Calculated ionisation energy and minimum direct gap of films that contain silicon

The following 17 films that contain silicon are shown with ionisation energy and minimum direct gap. The calculations used HSE06 and were run in VASP. All calculations start from structures relaxed with r2SCAN.

```
crystal         crystal structure              film  ionisation energy (eV)  minimum direct gap (eV)
SnSiO4(110)                C222_1            15.4 Å                     9.6                    4.626
HfSiO4(100)               P-42_1m             9.0 Å                     8.6                    6.422
ZnSiO3(11-20)                 R3m            11.0 Å                     8.0                    4.748
ThSiO4(110)              I4_1/amd             5.0 Å                     7.9                    5.347
Si2GeN4(010)               P2_1/m             4.4 Å                     6.6                    1.877
CuSi2N3(110)               Cmc2_1             4.7 Å                     6.4                    4.275
Cu2SiSe3(010)                  Cc             5.8 Å                     5.9                    0.950
CuSiAsS(11-20)                R3m             9.4 Å                     5.7                    1.261
CdSiSbN(11-20)               P3m1             7.8 Å                     5.2                    1.778
BSi2As(110)                 I-42d             3.6 Å                     5.1                    1.080
SiSn(010)                    Imm2  11.1 Å, H-capped                     5.0                    1.366
Si2Ge3Sn(100)              Pmn2_1   8.1 Å, H-capped                     4.9                    1.841
Si5Sn(010)                   Imm2  11.9 Å, H-capped                     4.6                    1.220
TiSiC2(11-20)                P3m1             6.5 Å                     4.6                    1.616
CrSi2(0001)                P6_422            10.5 Å                     4.2                    0.538
SrGaSiH(11-20)               P3m1             8.3 Å                     4.2                    1.131
Ba2Si(111)           antifluorite             4.6 Å                     2.3                    1.196
```

A higher ionisation energy goes with a larger minimum direct gap in most cases here. Compare Cu2SiSe3(010) and TiSiC2(11-20). The ionisation energy is higher for Cu2SiSe3(010) (5.9 eV) than for TiSiC2(11-20) (4.6 eV). The minimum direct gap is smaller for Cu2SiSe3(010) (0.950 eV) than for TiSiC2(11-20) (1.616 eV).

Of these crystals, 4 contain oxygen. Their mean minimum direct gap is 5.286 eV, against 1.548 eV for the others. The minimum direct gap is largest for HfSiO4(100) (6.422 eV) and smallest for CrSi2(0001) (0.538 eV).